In VASP, with SCAN, the maximum atomic spin moment and density of states near the Fermi level were calculated for 17 crystals that contain aluminium, and the table reports the results. All calculations start from structures previously relaxed with PBEsol.

```
crystal,structure,max. spin moment of an atom (μB),DOS within 0.2 eV of the Fermi level (states/eV per atom)
Al2RuBiO6,R3,0.00,0.59
Mn2AlB2,Cmmm,0.51,0.30
V3Al,Pm-3n,0.54,1.07
La2AlFeO6,Fm-3m,0.85,0.47
VAlHN2,P-6m2,0.88,0.14
ScTiAl2O6,R3,0.89,0.44
Al2CuPtRu2,P-4m2,0.97,0.86
AlCoCu2,P4mm,1.13,0.46
Al5Co4Au,Cm,1.42,0.44
CrAlRu2,Heusler,1.43,0.86
AlFe2B2,Cmmm,1.55,0.19
AlCoNiCu,P4mm,1.76,0.56
MnAlGe,P4/nmm,2.25,0.34
MnAlPb,P4/nmm,3.19,0.52
AlFeCu3Pd3,P-4m2,3.36,0.52
AlFeNi3Pd3,P-4m2,3.41,0.52
La2MnAlO6,P4/mmm,3.65,0.08
```

At 3.65 μB, the maximum atomic spin moment of La2MnAlO6 is the largest in the set. That of Al2RuBiO6, 0.00 μB, is the smallest. For these crystals, knowing the maximum atomic spin moment says little about the density of states near the Fermi level. On average, the maximum atomic spin moment is 0.80 μB for the 3 crystals that contain ruthenium and 1.81 μB for the rest. With a maximum atomic spin moment of 1.42 μB for Al5Co4Au and 1.43 μB for CrAlRu2, the two are almost alike in this respect, while their densities of states near the Fermi level of 0.44 states/eV per atom and 0.86 states/eV per atom differ clearly.